Listed here are the formation energy, elastic constant C13 and Young's modulus of 11 crystals of space group I4mm, each value calculated with PBEsol in the unnamed plane-wave code.

```
crystal       formation energy (eV/atom)  C13 (GPa)  Young's modulus (GPa)
BaGa3Cu                            -0.38       50.1                     86
AlNiPt                             -0.64      184.1                    199
Nb2V2Si4As3P                       -0.61       82.1                    270
AlCoCu                             -0.22      152.9                    211
TaCrN2                             -0.60       23.3                    146
ZrTi3Ge2                           -0.72       80.7                    162
Al3NiRu                            -0.61      111.5                    233
HfTi3Ge2                           -0.68       83.7                    165
BaCa3Sb2O                          -1.68       24.7                     65
TiAlRu                             -0.59      143.9                    208
BaCuSn3                            -0.46       36.1                     67
```

The Young's modulus ranges from 65 GPa for BaCa3Sb2O to 270 GPa for Nb2V2Si4As3P. As a rule, the elastic constant C13 and the Young's modulus rise together in this table, though not in every case.

The tendency does not hold for AlNiPt and Nb2V2Si4As3P. The elastic constant C13 of AlNiPt is higher (184.1 GPa against 82.1 GPa), but its Young's modulus (199 GPa) is lower than that of Nb2V2Si4As3P (270 GPa). Compared with TaCrN2, BaCuSn3 is also out of line. Its elastic constant C13 is higher (36.1 GPa against 23.3 GPa), whereas its Young's modulus is lower (67 GPa against 146 GPa). In elastic constant C13, Nb2V2Si4As3P and HfTi3Ge2 are almost equal, at 82.1 GPa and 83.7 GPa. In Young's modulus they are not, at 270 GPa and 165 GPa. A mean Young's modulus of 73 GPa is found for the 3 crystals that contain barium, against 199 GPa for the remaining ones.